# Calculated defect formation energy and maximum shift of a host atom of nitrogen interstitials in crystals that contain germanium

Calculations with PBEsol in the unnamed code give the defect formation energy and maximum shift of a host atom for each of the 8 nitrogen interstitials in crystals that contain germanium in the table.

```
crystal     crystal structure                            defect  defect formation energy (eV)  max. shift of a host atom (Å)
Si2Ge3SnN8                 Pm  N interstitial, cell of 29 atoms                         3.968                          0.504
Ge3N4                  P6_3/m  N interstitial, cell of 43 atoms                         4.449                          0.477
PtIrSiGe               Pmc2_1  N interstitial, cell of 33 atoms                         2.537                          0.408
Cu3Ge                P6_3/mmc  N interstitial, cell of 25 atoms                         2.370                          0.400
Co2SiGe                  P2_1  N interstitial, cell of 33 atoms                         2.286                          0.314
Hf3Ge2                 P4/mbm  N interstitial, cell of 31 atoms                        −2.591                          0.230
Sc3GeN2              P6_3/mmc  N interstitial, cell of 37 atoms                        −0.059                          0.197
Ti5Ge3               P6_3/mcm  N interstitial, cell of 33 atoms                        −4.120                          0.129
```

On the whole, the defect formation energy and the maximum shift of a host atom rise together: where the defect formation energy is higher, the maximum shift of a host atom is mostly larger too. Compare the N interstitial in Ge3N4 with the N interstitial in Si2Ge3SnN8: the defect formation energy is higher for the N interstitial in Ge3N4 (4.449 eV) than for the N interstitial in Si2Ge3SnN8 (3.968 eV), while the maximum shift of a host atom of the N interstitial in Ge3N4 (0.477 Å) is smaller than that of the N interstitial in Si2Ge3SnN8 (0.504 Å). This is an exception to the tendency. Of the crystals in the table, the N interstitial in Ge3N4 has the highest defect formation energy (4.449 eV) and the N interstitial in Ti5Ge3 has the lowest defect formation energy (−4.120 eV).